## Distance to the site's neighbours and change in volume per atom of gallium-doped crystals

This table covers 12 gallium-doped crystals. For each crystal it gives distance to the site's neighbours and change in volume per atom. The values come from SevenNet-l3i5+D3(BJ) calculations run in SevenNet 0.13.0.

| crystal | crystal structure | defect | mean distance to neighbours (Å) | change in volume (%) |
|---|---|---|---|---|
| ZnCN2 | I-42d | Ga-doped, cell of 32 atoms | 1.76 | 0.2 |
| MgCdHgTe3 | P3m1 | Ga-doped, cell of 24 atoms | 2.69 | -0.8 |
| AlN | wurtzite | Ga-doped, cell of 36 atoms | 1.95 | 0.5 |
| Zr2Sn2SeS7 | P3m1 | Ga-doped, cell of 36 atoms | 2.48 | -1.7 |
| PtSnSeS3 | Pm | Ga-doped, cell of 24 atoms | 2.48 | -2.9 |
| Al2In5P7 | R3m | Ga-doped, cell of 42 atoms | 2.44 | 0.0 |
| Cd3SeS2 | P3m1 | Ga-doped, cell of 36 atoms | 2.45 | -1.2 |
| ScAlO3 | R3c | Ga-doped, cell of 40 atoms | 2.00 | 1.2 |
| CuBC4N4 | P-43m | Ga-doped, cell of 40 atoms | 1.88 | -0.2 |
| MgZn3O4 | I-42m | Ga-doped, cell of 32 atoms | 1.89 | 0.1 |
| BaAl2Si2O8 | P-3 | Ga-doped, cell of 39 atoms | 1.83 | 1.6 |
| Al2O3 | C2/m | Ga-doped, cell of 30 atoms | 2.00 | 1.3 |

As a rule, the distance to the site's neighbours is smaller in crystals whose change in volume per atom is larger. The tendency does not hold for every pair. For Ga-doped ScAlO3, the change in volume per atom is larger than for Ga-doped CuBC4N4 (1.2 % and -0.2 %), but the distance to the site's neighbours is larger (2.00 Å and 1.88 Å). The mean distance to the site's neighbours is 2.47 Å for the 3 crystals that contain selenium and 2.05 Å for all others.